The values in this table are band gaps for 7 crystals that contain antimony, calculated in VASP 6.6.1 at the HSE06+D3(BJ) level. The atomic positions and cell shapes were taken from a prior PBEsol relaxation. The average atomic mass is just a consequence of the composition, so it is not an output of the calculations.

```
crystal        structure  band gap (eV)  mean atomic mass (u)
Al3Tl3SbAs2P3       P31m          0.635                 88.22
AlGaIn2SbAs3        Pmm2          0.951                 84.11
Rb2AgSbI6         P4/mmm          0.000                116.20
Al3InSbAs3          Ima2          1.378                 67.79
Ga3InSb4           P-43m          0.637                101.38
KCdSb             P4/nmm          0.436                 91.09
Rb2AuSbI6         P4/mmm          0.000                125.11
```

Averaged over the 3 entries that contain indium, the band gap is 0.989 eV, compared with 0.268 eV for the remaining ones. Crystals with a higher mean atomic mass tend to have a smaller band gap, though this is a tendency rather than a strict rule. The trend does not hold everywhere. Ga3InSb4 has a higher mean atomic mass than Al3Tl3SbAs2P3 (101.38 u vs. 88.22 u), and still its band gap (0.637 eV) is larger than that of Al3Tl3SbAs2P3 (0.635 eV).